For 13 crystals that contain magnesium, the band gap, density and volume per atom were computed with VASP 6.6.1 using HSE06. The values are collected in the table below. Only the mean atomic mass is independent of the calculations. It is obtained from the formula of each crystal. These results do not settle whether every crystal in the list can be made, and some of them have been described only on paper.

```
crystal        structure  mean atomic mass (u)  band gap (eV)  density (g/cm³)  volume per atom (Å³)
MgHg3Te4           P-43m                   142           0.70              6.7                  35.0
MgAg2SnTe4         I-42m                   109           0.88              5.4                  33.7
Mg3HgTe4           P-43m                    98           1.95              4.8                  34.1
MgCdTe2              R3m                    98           2.16              4.7                  34.5
MgIn2SnAs4         I-42m                    84           0.90              5.0                  28.0
MgIn2SnAs4            P1                    84           0.64              5.0                  28.0
MgCdGe      half-Heusler                    70           0.00              5.2                  22.2
MgSn2S3             Immm                    60           0.39              4.4                  22.5
MgZn3Cd2S6          P31m                    53           2.94              4.0                  22.2
MgSe            P4_2/mnm                    52           3.63              3.1                  27.4
Mg2AsP7               P1                    34           1.09              2.8                  20.0
MgZnO2            Pmc2_1                    30           3.82              4.2                  11.9
MgAlGaO4            Imma                    26           5.81              4.4                   9.9
```

A higher density generally goes along with a higher mean atomic mass in this table. The tendency is not without exceptions. Thus MgCdGe has a higher density than MgCdTe2 (5.2 g/cm³ against 4.7 g/cm³), yet its mean atomic mass is lower: 70 u compared with 98 u. Why MgCdTe2 is less dense than MgCdGe despite its heavier atoms follows from the volumes per atom, 34.5 Å³ and 22.2 Å³. Density equals mean atomic mass over volume per atom, and the greater volume in MgCdTe2 outweighs the greater mass.